**Computed longitudinal speed of sound, density and shear modulus for crystals of space group Cm**

The table below lists longitudinal speed of sound, density and shear modulus for 15 crystals of space group Cm, calculated with Stillinger-Weber in LAMMPS.

```
crystal       longitudinal speed of sound (km/s)  density (g/cm³)  shear modulus (GPa)
Zn6Cd2SeS7                                 5.231              4.5                   33
Zn4Cd2Te3S3                                4.607              5.2                   30
CdHgS2                                     4.145              6.3                   32
Zn3HgSe4                                   4.098              6.2                   27
Cd6TeSe4S                                  4.038              5.7                   30
Zn3Cd2Te3Se2                               4.003              5.7                   26
Cd8Te6SeS                                  3.624              5.8                   23
ZnHg3Se2S2                                 3.605              7.3                   24
Cd3HgTe3S                                  3.444              6.3                   21
Zn2Cd3HgTe6                                3.406              6.2                   19
Hg2SeS                                     3.312              8.0                   21
Cd2Hg3Te3Se2                               3.123              7.2                   19
ZnHg5Te3Se3                                3.060              7.8                   18
HgCdTe2                                    3.058              7.0                   17
ZnCdHg4Te6                                 2.990              7.4                   16
```

The highest density in the table belongs to Hg2SeS (8.0 g/cm³), the lowest to Zn6Cd2SeS7 (4.5 g/cm³). In most cases, the crystal with the higher longitudinal speed of sound has the lower density.

CdHgS2 and Cd8Te6SeS do not fit the tendency. The longitudinal speed of sound of CdHgS2 is higher (4.145 km/s against 3.624 km/s), while its density is higher (6.3 g/cm³ against 5.8 g/cm³). The 10 crystals that contain mercury have a mean density of 7.0 g/cm³, the rest a mean of 5.4 g/cm³.